Band gaps of crystals of space group P6_3/mmc that contain oxygen

The band gaps of 6 crystals of space group P6_3/mmc that contain oxygen were computed at the PBEsol level with VASP. The table below collects the results. The mean atomic mass was not a result of the calculations. It followed directly from the formula.

```
crystal,band gap (eV),mean atomic mass (u)
ZnO,0.8,40.69
YScO3,3.2,36.37
MgPbO2,0.1,65.88
GaO,1.1,42.86
Zr2O,0.0,66.15
MnO2,0.8,28.98
```

Of all entries, the band gap of YScO3 was largest (3.2 eV), and that of Zr2O was smallest (0.0 eV). Band gap and mean atomic mass tended to move in opposite directions: where the band gap was larger, the mean atomic mass was mostly lower. One exception was GaO: its band gap was larger than that of MnO2 (1.1 eV against 0.8 eV), yet its mean atomic mass was higher (42.86 u against 28.98 u).

The band gaps here were calculated with PBEsol, which usually gives smaller values than measurement.